For 7 crystals that contain selenium, the table gives shear modulus, transverse speed of sound and volume per atom as calculated with PBEsol in Quantum ESPRESSO.

| crystal | structure | shear modulus (GPa) | transverse speed of sound (km/s) | volume per atom (Å³) |
|---|---|---|---|---|
| Na4SeS | P4/mmm | 16.6 | 2.7 | 24.5 |
| CdHg3Se4 | P-43m | 14.3 | 1.4 | 28.8 |
| Li2Se | antifluorite | 27.1 | 3.0 | 17.5 |
| ZrSe | WC type | 80.3 | 3.3 | 19.4 |
| NaAuSe | P6_3/mmc | 11.4 | 1.2 | 22.6 |
| Ca2MgSe3 | Immm | 35.2 | 3.0 | 23.6 |
| Pb4TeSe2S | Pmmm | 29.0 | 1.9 | 28.9 |

As a rule, where the shear modulus is higher, the transverse speed of sound is higher too. Against this tendency, Pb4TeSe2S has a higher shear modulus than Na4SeS (29.0 GPa against 16.6 GPa) and yet a lower transverse speed of sound (1.9 km/s against 2.7 km/s).